What follows is a table of 8 films with (11-20) faces that contain phosphorus together with their band gap, work function and mean nearest-neighbour distance, each value calculated with PBEsol in the unnamed plane-wave code.

```
crystal           crystal structure                    film  band gap (eV)  work function (eV)  mean nearest-neighbour distance (Å)
Ta7P2C5(11-20)                    –  11 Å, P at the surface            0.0                4.44                               2.2489
Al4SbP3(11-20)                  R3m                   6.0 Å            0.0                5.15                               2.3807
Sc2BiP(11-20)              P6_3/mmc                   5.7 Å            0.0                3.95                               2.6234
Hf2AsP(11-20)              P6_3/mmc                   5.5 Å            0.0                4.12                               2.4926
Ta2BP(11-20)                   R-3m                  10.0 Å            0.0                4.50                               2.2791
Hf4BiAsP2(11-20)              P-6m2                   9.3 Å            0.0                4.03                               2.5496
Si2As3P5(11-20)                   –  9 Å, Si at the surface            0.0                5.01                               2.3037
Ta2AsP(11-20)                 P-6m2                  10.0 Å            0.0                4.28                               2.5032
```

Comparing the columns shows that a smaller mean nearest-neighbour distance mostly accompanies a larger work function, even if the pattern has exceptions. The tendency does not hold for Al4SbP3(11-20) and Ta7P2C5(11-20). Here the crystal with the larger work function is Al4SbP3(11-20) (5.15 eV against 4.44 eV), but the mean nearest-neighbour distance of Al4SbP3(11-20) (2.3807 Å) is larger than that of Ta7P2C5(11-20) (2.2489 Å). Of the crystals in the table, Sc2BiP(11-20) has the largest mean nearest-neighbour distance, at 2.6234 Å, and Ta7P2C5(11-20) the smallest mean nearest-neighbour distance, at 2.2489 Å.